This page gathers lattice parameter c, volume per atom and density for 10 crystals of space group Cmm2 that contain oxygen. None of these numbers are measured. They come from SevenNet-0 calculations run in SevenNet. We list the mean atomic mass for reference. It is obtained from the formula alone.

| crystal | c (Å) | mean atomic mass (u) | volume per atom (Å³) | density (g/cm³) |
|---|---|---|---|---|
| ZrTi2GeO8 | 6.105 | 32.30 | 11.135 | 4.817 |
| TiGeSn2O8 | 6.206 | 40.49 | 11.388 | 5.905 |
| ZrTi2TaO8 | 6.173 | 41.32 | 11.762 | 5.834 |
| ZrGeSn2O8 | 6.365 | 44.11 | 12.037 | 6.084 |
| TaNb2VO8 | 6.218 | 45.47 | 12.115 | 6.233 |
| Hf2TiSiO8 | 6.095 | 46.74 | 11.002 | 7.055 |
| HfGeSn2O8 | 6.337 | 51.38 | 11.877 | 7.183 |
| ZrHf2TiO8 | 6.361 | 52.01 | 12.354 | 6.990 |
| Ta2NbVO8 | 6.206 | 52.81 | 12.069 | 7.266 |
| Hf2TaVO8 | 6.304 | 59.74 | 12.192 | 8.136 |

Crystals with a higher mean atomic mass tend to have a higher density as well, though not in every case. An example that breaks the pattern: ZrTi2TaO8 (mean atomic mass 41.32 u, density 5.834 g/cm³) and TiGeSn2O8 (mean atomic mass 40.49 u, density 5.905 g/cm³). Although the mean atomic mass of ZrTi2TaO8 is higher, its density is lower. Replacing one element by the next heavier member of its group raises the density at each step: TiGeSn2O8 5.905 g/cm³, ZrGeSn2O8 6.084 g/cm³, HfGeSn2O8 7.183 g/cm³.